For 10 crystals that contain germanium, we calculated mean nearest-neighbour distances with CHGNet 0.3.0 as implemented in the chgnet package, and the results are collected below. The mean atomic mass in the table is not a calculated result: it follows directly from the chemical formula.

| crystal | mean nearest-neighbour distance (Å) | mean atomic mass (u) |
|---|---|---|
| Si7Ge (R3) | 2.3014 | 33.7 |
| Si5Ge3 (Cmm2) | 2.3949 | 44.8 |
| SiGe7 (P-43m) | 2.4605 | 67.1 |
| Si3Ge4Sn (P-43m) | 2.4700 | 61.7 |
| GeSe2 (Pa-3) | 2.5903 | 76.9 |
| TiSiGe (F222) | 2.6039 | 49.5 |
| VGe3 (Pm-3n) | 2.6184 | 67.2 |
| AlMoGe (P3_212) | 2.6463 | 65.2 |
| Nb5Ge3 (I4/mcm) | 2.6546 | 85.3 |
| Na6GeS (P-6m2) | 2.9349 | 30.3 |

For the mean nearest-neighbour distance, the extremes are Na6GeS (2.9349 Å) and Si7Ge (2.3014 Å). The mean atomic mass and the mean nearest-neighbour distance appear to vary independently across this table.